Sheets that contain aluminium: calculated band gap, ionisation energy and electron affinity

I ran SCAN calculations in VASP for 6 sheets that contain aluminium and collected their band gap, ionisation energy and electron affinity in the table below. All structures used here had already been relaxed with r2SCAN.

| crystal | band gap (eV) | ionisation energy (eV) | electron affinity (eV) |
|---|---|---|---|
| Al6Se5S | 2.283 | 6.1 | 3.80 |
| AlGaTe2 | 1.575 | 5.1 | 3.57 |
| Al3Se2S | 2.291 | 6.1 | 3.84 |
| Al3GaTe4 | 1.586 | 5.1 | 3.48 |
| AlGa3Te4 | 1.258 | 5.2 | 3.90 |
| AlTe | 1.756 | 5.0 | 3.24 |

Crystals that contain gallium (3 of them) average 5.1 eV in ionisation energy, while the remaining ones average 5.7 eV. Electron affinity and ionisation energy broadly move together. Most crystals with a larger electron affinity also have a higher ionisation energy. One exception is AlGa3Te4: its electron affinity is larger than that of Al6Se5S (3.90 eV against 3.80 eV), yet its ionisation energy is lower (5.2 eV against 6.1 eV).